Minimum direct gap, electron affinity and ionisation energy of films that contain oxygen

The table covers 12 films that contain oxygen. Each row gives the minimum direct gap, electron affinity and ionisation energy as calculated with RPBE in Quantum ESPRESSO. All geometries come from an earlier relaxation with PBEsol.

```
crystal	crystal structure	film	minimum direct gap (eV)	electron affinity (eV)	ionisation energy (eV)
SrCa2O3(001)	–	14 Å, Sr at the surface	1.7	1.071	2.763
CaO(001)	–	14 Å, Ca at the surface	2.8	1.099	3.901
HfO2(010)	P2_1/c	10.3 Å	1.6	1.847	3.431
ZrHfO4(110)	I4_1/a	3.6 Å	3.9	2.137	5.929
Al3GaO6(0001)	–	9 Å, Ga at the surface	4.0	2.201	6.195
NbNO(010)	P2_1/c	10.0 Å	0.7	2.212	2.953
Ca2MgO3(001)	–	14 Å, Mg at the surface	3.2	2.377	5.354
MgZnO2(11-20)	R3m	9.7 Å	2.1	3.315	5.369
Al2O3(11-20)	R-3	9.6 Å	3.8	3.382	7.167
YVO4(110)	I4_1/amd	5.0 Å	3.2	4.238	7.423
TiO2(110)	I4_1/amd	12.0 Å	2.3	4.311	6.647
Ag2O(111)	Pn-3m	10.9 Å	0.4	4.315	4.761
```

There is a tendency for the minimum direct gap to be larger where the ionisation energy is higher. An exception to this is YVO4(110) compared with Al3GaO6(0001). Its ionisation energy is higher (7.423 eV against 6.195 eV), and still its minimum direct gap (3.2 eV) is smaller than that of Al3GaO6(0001) (4.0 eV). Ag2O(111) and SrCa2O3(001) are another exception: Ag2O(111) has the higher ionisation energy (4.761 eV against 2.763 eV), yet its minimum direct gap is smaller, at 0.4 eV compared with 1.7 eV for SrCa2O3(001).